The band gaps of 6 crystals of space group P6_3/mmc were calculated with rSCAN in Quantum ESPRESSO and are gathered in the table that follows. Structural relaxation was done separately, with HSE06, prior to the calculations reported here. The column of mean atomic masses is derived from the formulas and is independent of the calculations.

| crystal | mean atomic mass (u) | band gap (eV) |
|---|---|---|
| AlCuS2 | 38.7 | 1.841 |
| AlAgO2 | 41.7 | 1.885 |
| AlCuO2 | 30.6 | 2.259 |
| ScAgO2 | 46.2 | 2.565 |
| YAgO2 | 57.2 | 2.850 |
| YCuO2 | 46.1 | 2.958 |

As a rule, though with exceptions, a crystal whose band gap is larger also has a higher mean atomic mass. Not every pair follows it, however. For AlCuO2 the band gap is 2.259 eV and for AlCuS2 it is 1.841 eV, so AlCuO2 has the larger band gap, but its mean atomic mass of 30.6 u is lower than the 38.7 u found for AlCuS2. The band gap ranges from 1.841 eV for AlCuS2 to 2.958 eV for YCuO2. Taking only the 3 crystals that contain aluminium, the band gap averages 1.995 eV, whereas the others average 2.791 eV.